# Computed effective hole mass and band gap for a set of crystals of three elements

The table below lists the effective hole mass and band gap of 6 crystals of three elements, calculated with PBE in VASP. The structures entering these calculations had been optimized with LDA. The values of the mean atomic mass derive from the formula of each crystal, not from the calculations.

| crystal | structure | hole mass (mₑ) | mean atomic mass (u) | band gap (eV) |
|---|---|---|---|---|
| Ge5Te4S | Cm | 0.1 | 90.56 | 0.4 |
| Ga2BP3 | Cc | 0.3 | 40.53 | 1.1 |
| B2PN | Cm | 0.5 | 16.65 | 1.1 |
| TiSiO4 | Cmmm | 1.8 | 23.32 | 1.1 |
| ZrTi3O8 | Cmmm | 2.5 | 30.23 | 2.0 |
| Ca3W2O9 | R-3c | 5.1 | 45.14 | 3.3 |

- The band gap ranges from 0.4 eV for Ge5Te4S to 3.3 eV for Ca3W2O9.
- Crystals with a larger effective hole mass tend to have a larger band gap as well.
- The mean band gap is 2.1 eV for the 3 crystals that contain oxygen and 0.9 eV for the rest of the set.